Here are 8 point defects in crystals that contain aluminium with their outward shift of the neighbours, maximum shift of a host atom and defect formation energy. None of these numbers were measured. They come from SevenNet-0 calculations run in SevenNet.

```
crystal    crystal structure                                                                      defect  mean outward shift of neighbours (Å)  max. shift of a host atom (Å)  defect formation energy (eV)
Al2AsP                   R3m  Al-on-P antisite, +1% biaxial strain in the (0001) plane, cell of 64 atoms                                  0.18                            0.2                           2.7
Al3InO6                   R3                                                In vacancy, cell of 39 atoms                                  0.09                            0.2                           6.7
AlGaIn2O6                 R3                                         In-on-Al antisite, cell of 40 atoms                                  0.17                            0.2                           3.7
Al2O3                    R3m                                  Al vacancy (5-fold site), cell of 34 atoms                                  0.07                            0.2                           3.3
GaAlP2                   R3m                                                Ga vacancy, cell of 27 atoms                                 -0.30                            0.3                           3.0
Al4BSbAs4               Imm2                                  As vacancy (site 4 of 4), cell of 29 atoms                                  0.04                            0.6                           2.6
Al3Ga2Sb5               Imm2                        Sb vacancy (next to 1 Al and 3 Ga), cell of 29 atoms                                 -0.42                            1.1                           2.0
AlInSbAs                 R3m                        As vacancy (next to 3 Al and 1 In), cell of 31 atoms                                 -0.35                            1.6                           2.4
```

The maximum shift of a host atom and the defect formation energy tend to move in opposite directions. Where the maximum shift of a host atom is larger, the defect formation energy is usually lower. Not every crystal fits. The Ga vacancy in GaAlP2 has a larger maximum shift of a host atom than the Al-on-P antisite in Al2AsP, 0.3 Å against 0.2 Å. Yet its defect formation energy is higher, 3.0 eV against 2.7 eV. At the top for defect formation energy stands the In vacancy in Al3InO6, with 6.7 eV. At the bottom stands the Sb vacancy in Al3Ga2Sb5, with 2.0 eV. Split the table in two. The 3 crystals that contain oxygen average 4.6 eV in defect formation energy, the rest 2.5 eV.

All defects here carry no charge. Their energies assume that atoms are exchanged with the pure elements.